Calculated formation energy and Young's modulus of crystals of three elements

Calculated values of formation energy and Young's modulus are given below for 13 crystals of three elements. All were obtained with PBEsol in ABINIT.

| crystal | structure | formation energy (eV/atom) | Young's modulus (GPa) |
|---|---|---|---|
| HfPbO3 | cubic perovskite | −2.58 | 236.3 |
| MgAgF3 | cubic perovskite | −2.43 | 101.9 |
| ZrSnO3 | cubic perovskite | −2.38 | 200.7 |
| PbTiO3 | cubic perovskite | −2.38 | 251.4 |
| Si2CO6 | C2 | −2.21 | 150.7 |
| Cs2BrCl | R-3m | −1.97 | 16.0 |
| LuTi3N4 | Pm-3m | −1.85 | 451.5 |
| ScAlN2 | R-3m | −1.69 | 398.5 |
| ScGaN2 | R-3m | −1.12 | 273.1 |
| ScInN2 | R-3m | −0.95 | 278.1 |
| B3PN2 | I-4m2 | −0.62 | 581.7 |
| Ag4I3Br | Pm-3m | −0.33 | 36.8 |
| Li2TiAl | Heusler | 0.09 | 116.5 |

Of the crystals listed, B3PN2 has the highest Young's modulus, at 581.7 GPa, and Cs2BrCl the lowest, at 16.0 GPa. A clear connection between the Young's modulus and the formation energy is not apparent in these data. The 5 crystals that contain nitrogen have a mean Young's modulus of 396.6 GPa, the others one of 138.8 GPa.